# Data set on crystals that contain hafnium: volume per atom and minimum optical phonon frequency

Calculated values of volume per atom and minimum optical phonon frequency are given for 15 crystals that contain hafnium. All calculations were carried out in CP2K at the PBE level.

```
crystal,volume per atom (Å³),min. optical phonon at Γ (cm⁻¹)
HfGeO3 (cubic perovskite),13.57,-219.0
BaCaHf2O6 (P4/mmm),14.20,-114.4
HfTiSe4 (Imma),24.30,-81.4
HfNbO4 (C2/m),14.04,-30.5
ZrHfSe4 (I-4m2),26.73,-26.2
ZrHf3O8 (P-4m2),11.27,17.6
Ba2HfPbO6 (P4/mmm),15.69,18.7
Hf3N4 (Fd-3m),13.12,64.8
HfRuSe4 (P4/mmm),21.12,75.8
SrHfC4 (C2/m),14.00,83.1
HfTaSi (Pnma),17.69,89.2
HfNbO4 (Cmmm),12.31,107.6
HfTi3Si2Ge2 (Pm),16.17,111.0
Zr2HfCN2 (P3m1),12.36,119.2
HfSi2 (Fddd),16.14,125.7
```

The minimum optical phonon frequencies range from -219.0 cm⁻¹ for HfGeO3 to 125.7 cm⁻¹ for HfSi2. No clear relation between minimum optical phonon frequency and volume per atom is apparent in this table. The 3 crystals that contain silicon have a mean minimum optical phonon frequency of 108.6 cm⁻¹, against 1.3 cm⁻¹ for the rest.

Imaginary phonon frequencies are listed in the table as negative numbers. Where such a value appears, the structure is not stable in the form given.